Here we compare 7 crystals that contain yttrium by their elastic constant C44, elastic constant C12, minimum direct gap and shear modulus. The values are not measured but calculated, with LDA in SIESTA.

```json
[
  {"crystal": "LiYTe2", "structure": "R-3m", "C44 (GPa)": 21.91, "C12 (GPa)": 22.20, "minimum direct gap (eV)": 1.89, "shear modulus (GPa)": 24.68},
  {"crystal": "YNiBi", "structure": "half-Heusler", "C44 (GPa)": 51.80, "C12 (GPa)": 50.19, "minimum direct gap (eV)": 1.01, "shear modulus (GPa)": 60.58},
  {"crystal": "YAgO2", "structure": "R-3m", "C44 (GPa)": 9.92, "C12 (GPa)": 68.29, "minimum direct gap (eV)": 3.05, "shear modulus (GPa)": 30.77},
  {"crystal": "YGaN2", "structure": "P-4m2", "C44 (GPa)": 22.38, "C12 (GPa)": 70.76, "minimum direct gap (eV)": 1.88, "shear modulus (GPa)": 30.16},
  {"crystal": "YSc2InN4", "structure": "P4/mmm", "C44 (GPa)": 127.75, "C12 (GPa)": 89.40, "minimum direct gap (eV)": 0.38, "shear modulus (GPa)": 131.68},
  {"crystal": "YSc2InN4", "structure": "I-4m2", "C44 (GPa)": 138.04, "C12 (GPa)": 112.20, "minimum direct gap (eV)": 0.59, "shear modulus (GPa)": 132.25},
  {"crystal": "YAlN2", "structure": "R-3m", "C44 (GPa)": 112.68, "C12 (GPa)": 140.21, "minimum direct gap (eV)": 1.96, "shear modulus (GPa)": 106.79}
]
```

As a rule, though not always, the crystals whose minimum direct gap is larger are those whose elastic constant C44 is lower. Not every pair fits, however. For YAlN2 and YGaN2 the minimum direct gap is 1.96 eV and 1.88 eV, and the elastic constant C44 is 112.68 GPa and 22.38 GPa, so the larger minimum direct gap here goes with the higher elastic constant C44. Averaged over the 4 crystals that contain nitrogen, the minimum direct gap is 1.20 eV. Over the remaining crystals it is 1.98 eV.